Computed density of states near the Fermi level, formation energy and Fermi velocity for a set of crystals that contain nickel

This table gives calculated density of states near the Fermi level, formation energy and Fermi velocity for 12 crystals that contain nickel. The method is PBE, and the program is SIESTA. Mean atomic masses are given by the formula of each crystal and are not results of the calculations.

```
crystal               DOS within 0.2 eV of the Fermi level (states/eV per atom)  formation energy (eV/atom)  mean atomic mass (u)  mean Fermi velocity (×10⁵ m/s)
AlNi2Ge (Heusler)                                                         0.350                      -0.356                  54.2                           6.972
Ni2Si (antifluorite)                                                      0.707                      -0.334                  48.5                           4.328
Hf2MnNi (P4/mmm)                                                          0.747                      -0.319                 117.7                           3.440
NiIrSiGe (P4mm)                                                           0.399                      -0.301                  87.9                           4.718
MnNi2Ge (Heusler)                                                         0.641                      -0.228                  61.2                           4.199
FeNi2Pt (Pmmm)                                                            1.021                      -0.109                  92.1                           2.686
ZnInNiAs (P3m1)                                                           0.440                      -0.071                  78.5                           6.533
NiAs2 (fluorite)                                                          0.325                      -0.058                  69.5                           5.475
Fe2CoNi (Imm2)                                                            0.975                       0.040                  57.3                           2.542
Co2NiPd (Cmmm)                                                            1.187                       0.083                  70.7                           2.979
NiPdPtRu (Pmmm)                                                           1.633                       0.143                 115.3                           2.849
NiCu2Ag (R3m)                                                             0.571                       0.161                  73.4                           5.171
```

As a rule, though not without exceptions, a higher Fermi velocity goes with a lower density of states near the Fermi level in this table. Compare Co2NiPd with Fe2CoNi: a higher Fermi velocity for Co2NiPd (2.979 ×10⁵ m/s against 2.542 ×10⁵ m/s) comes with a higher density of states near the Fermi level (1.187 states/eV per atom against 0.975 states/eV per atom). A mean Fermi velocity of 5.296 ×10⁵ m/s holds for the 3 crystals that contain germanium, against 4.000 ×10⁵ m/s for the rest.

Whether every crystal here can actually be made is not answered by these calculations. Some are known only on paper.